Using the unnamed code with PBEsol, we computed the distance to the site's neighbours and change in volume per atom of 11 point defects in crystals that contain silicon. The table gives the values.

```
crystal    crystal structure                      defect  mean distance to neighbours (Å)  change in volume (%)
Si2Ge7Sn                 R3m   B-doped, cell of 30 atoms                           2.1338                 −3.55
Si2Ge3Sn5                R3m                    6.67% Al                           2.5226                 −1.62
Si2Sn                     Cm  In-doped, cell of 36 atoms                           2.5995                 −0.18
Si                   diamond  Au-doped, cell of 54 atoms                           2.3989                  0.18
Co2NiSi6               P-3m1                    4.17% As                           2.3358                  0.96
SiB3                    Imma  Zn-doped, cell of 64 atoms                           2.0709                  1.56
SiO2                   I-42d  Sb-doped, cell of 48 atoms                           1.9898                  2.34
Nb2Si3C5                Imm2                       20% B                           2.1014                  3.03
MoSi2                 P6_222  Sn-doped, cell of 27 atoms                           2.7398                  3.83
CoSi                   P2_13                    6.25% Sb                           2.6579                  4.97
SiC                   P6_3mc                    16.7% Ge                           2.4039                 11.08
```

The largest change in volume per atom in the table was found for SiC with 16.7% Ge, at 11.08 %. The smallest change in volume per atom was that of B-doped Si2Ge7Sn, at −3.55 %. No clear trend linked the change in volume per atom to the distance to the site's neighbours in this set of crystals. Averaged over the 3 crystals that contain tin, the change in volume per atom was −1.78 %. For the remaining crystals the mean was 3.49 %.